This entry records band gap and ionisation energy of 7 sheets that contain phosphorus. The values were calculated with rVV10, using the unnamed plane-wave code.

| crystal | form | band gap (eV) | ionisation energy (eV) |
|---|---|---|---|
| MgPSe3 | 3 layers | 1.90 | 6.051 |
| AgBP2S6 | 2 layers | 1.16 | 5.820 |
| Ge3As2P | single layer | 1.40 | 5.493 |
| AlB3P4 | single layer | 0.49 | 5.431 |
| BP | 3 layers | 0.31 | 5.215 |
| GaAsP2Se6 | 2 layers | 0.68 | 5.215 |
| SiP | 3 layers | 1.15 | 5.324 |

- Of the crystals listed, MgPSe3 had the largest band gap, 1.90 eV, and BP the smallest band gap, 0.31 eV.
- In most pairs of crystals, the one with the larger band gap also had the higher ionisation energy.
- Against this tendency, Ge3As2P had a larger band gap than AgBP2S6 (1.40 eV and 1.16 eV) but a lower ionisation energy (5.493 eV and 5.820 eV).
- Crystals that contain boron, 3 in all, averaged 0.65 eV in band gap, against 1.28 eV for the remaining ones.